Calculated values of distance to the site's neighbours, density of states near the Fermi level and change in volume per atom are reported here for 12 point defects in crystals that contain cobalt. All calculations used r2SCAN as implemented in VASP.

```
crystal     crystal structure                      defect  mean distance to neighbours (Å)  DOS within 0.4 eV of the Fermi level (states/eV per atom)  change in volume (%)
Y2CoRu3                  R-3m                    12.5% Hf                             3.06                                                       0.86                 -1.30
TaNbCo3Ru3              P-4m2                    8.33% Ir                             2.68                                                       1.00                  0.10
MnCo                CsCl type  Pt-doped, cell of 32 atoms                             2.55                                                       0.75                  2.13
TiTa2Co9               P4/mmm                    11.1% Ni                             2.52                                                       0.86                  0.22
AlCo2Si2                P-3m1  Cu-doped, cell of 30 atoms                             2.51                                                       0.26                  1.00
BaCo2Ge2               I4/mmm                      25% Zn                             2.49                                                       0.59                  5.33
Co3Si                P6_3/mmc  Al-doped, cell of 24 atoms                             2.49                                                       0.93                  5.30
Co2NiPtSi4                 Pm                      25% Al                             2.49                                                       0.36                  1.74
CrCo2Si               Heusler  Nb-doped, cell of 32 atoms                             2.46                                                       0.41                  2.07
CoSi2                fluorite                    6.25% Cd                             2.45                                                       0.41                  3.44
CoNi3Si8               I4/mmm  As-doped, cell of 24 atoms                             2.37                                                       0.20                  2.09
Co2NiSi6                P-3m1                      25% Fe                             2.30                                                       0.31                  0.31
```

The highest density of states near the Fermi level in the table belongs to TaNbCo3Ru3 with 8.33% Ir (1.00 states/eV per atom), the lowest to As-doped CoNi3Si8 (0.20 states/eV per atom). Crystals with a higher density of states near the Fermi level tend to have a larger distance to the site's neighbours as well. Compared with Cu-doped AlCo2Si2, Nb-doped CrCo2Si has a higher density of states near the Fermi level (0.41 states/eV per atom against 0.26 states/eV per atom) but a smaller distance to the site's neighbours (2.46 Å against 2.51 Å), contrary to the tendency. Likewise, Al-doped Co3Si has a higher density of states near the Fermi level than Pt-doped MnCo (0.93 states/eV per atom against 0.75 states/eV per atom) and yet a distance to the site's neighbours that is smaller (2.49 Å against 2.55 Å). Mean density of states near the Fermi level: 0.41 states/eV per atom for the 7 crystals that contain silicon, 0.81 states/eV per atom for the remaining ones.